# Calculated densities of states near the Fermi level for crystals with the rock-salt structure that contain oxygen

Calculated values only: densities of states near the Fermi level of 6 crystals with the rock-salt structure that contain oxygen, obtained with Elk at the PBEsol level. Relaxation of the structures was done separately, with r2SCAN, before the runs listed here. Unlike the other columns, the mean atomic mass needs no calculation, only the formula.

| crystal | DOS within 0.2 eV of the Fermi level (states/eV per atom) | mean atomic mass (u) |
|---|---|---|
| LiO | 1.222 | 11.5 |
| CoO | 1.977 | 37.5 |
| CuO | 0.724 | 39.8 |
| YO | 0.398 | 52.5 |
| CdO | 0.255 | 64.2 |
| HgO | 0.398 | 108.3 |

At 1.977 states/eV per atom, the density of states near the Fermi level of CoO is the highest in the set, while CdO sits at the bottom with 0.255 states/eV per atom. Sorting by mean atomic mass puts the crystals roughly, but not strictly, in order of falling density of states near the Fermi level. Compare CoO with LiO. The mean atomic mass of CoO is 37.5 u, that of LiO 11.5 u, and yet the density of states near the Fermi level of CoO (1.977 states/eV per atom) is higher than that of LiO (1.222 states/eV per atom).